Calculated minimum direct gap and effective electron mass of crystals that contain sulfur

Using optB88-vdW in CP2K 2026.2, we obtain the minimum direct gap and effective electron mass of 11 crystals that contain sulfur. The table below lists the results. For the structures, we rely on a prior relaxation with PBEsol. Unlike the other values, the mean atomic mass follows from the formula and requires no calculation.

```
crystal     structure  minimum direct gap (eV)  electron mass (mₑ)  mean atomic mass (u)
TiZnCu2S4       I-42m                    0.810                1.11                    46
Li4TiS4         I-42m                    2.815                1.08                    23
TaCuS3           Pnma                    0.418                0.83                    68
TiCu4S4         I-42m                    1.736                0.80                    48
Li6HS2Br           C2                    4.034                0.49                    19
BiSbS3             C2                    1.186                0.30                    85
ZrSnS4           Imma                    0.352                0.28                    56
Mg3Cd5SeS7       P3m1                    1.170                0.17                    59
MgCd3Se3S         R3m                    0.869                0.10                    79
ZnCd4Se3S2       Imm2                    0.765                0.08                    82
Cd10Se9S           Cm                    0.551                0.06                    93
```

In most cases, a crystal with a higher mean atomic mass has a smaller effective electron mass. Compared with Li6HS2Br, TiZnCu2S4 has a higher mean atomic mass, 46 u against 19 u, but an effective electron mass that is larger, 1.11 mₑ against 0.49 mₑ. The same happens for TaCuS3 and ZrSnS4. Here TaCuS3 has the higher mean atomic mass of the two, 68 u against 56 u for ZrSnS4, and yet its effective electron mass is larger, at 0.83 mₑ compared with 0.28 mₑ. Averaged over the 3 crystals that contain titanium, the effective electron mass is 1.00 mₑ, compared with 0.29 mₑ for the rest.